So far, 13 crystals of space group C2/m that contain sulfur have been calculated with PBEsol in GPAW, and their density, volume per atom and formation energy are listed in the table. Only the mean atomic mass does not come from the calculations, since it follows directly from the formula.

| crystal | density (g/cm³) | mean atomic mass (u) | volume per atom (Å³) | formation energy (eV/atom) |
|---|---|---|---|---|
| Ge4TeSeS2 | 5.5 | 70 | 21.153 | -0.21 |
| Sn2Pb3S5 | 6.8 | 102 | 24.803 | -0.52 |
| ZrTiSn2S8 | 4.0 | 53 | 22.077 | -0.89 |
| Ba3Pb3P4S16 | 4.5 | 64 | 23.921 | -0.83 |
| Ge3SnS4 | 4.8 | 58 | 20.142 | -0.33 |
| Pb5Se3S2 | 8.2 | 134 | 27.186 | -0.54 |
| Ge4Te2SeS | 6.0 | 82 | 22.772 | -0.17 |
| Ag4TeSe2S3 | 7.0 | 81 | 19.392 | -0.04 |
| NaLiS2 | 2.1 | 24 | 18.287 | -0.87 |
| Ge5Sn2S7 | 4.8 | 59 | 20.437 | -0.33 |
| Na6LiAuS4 | 2.9 | 39 | 22.786 | -0.99 |
| Sn3SeS2 | 5.7 | 83 | 24.403 | -0.46 |
| Sn4TeSe2S | 6.2 | 99 | 26.588 | -0.39 |

For volume per atom, the range runs from 18.287 Å³ for NaLiS2 up to 27.186 Å³ for Pb5Se3S2. Where the volume per atom is larger, the mean atomic mass is usually higher too. Against this trend, Na6LiAuS4 has a larger volume per atom than Ag4TeSe2S3 (22.786 Å³ and 19.392 Å³), but its mean atomic mass of 39 u is lower than the 81 u of Ag4TeSe2S3. On average, the volume per atom comes to 25.303 Å³ for the 3 crystals that contain lead, against 21.804 Å³ for the rest.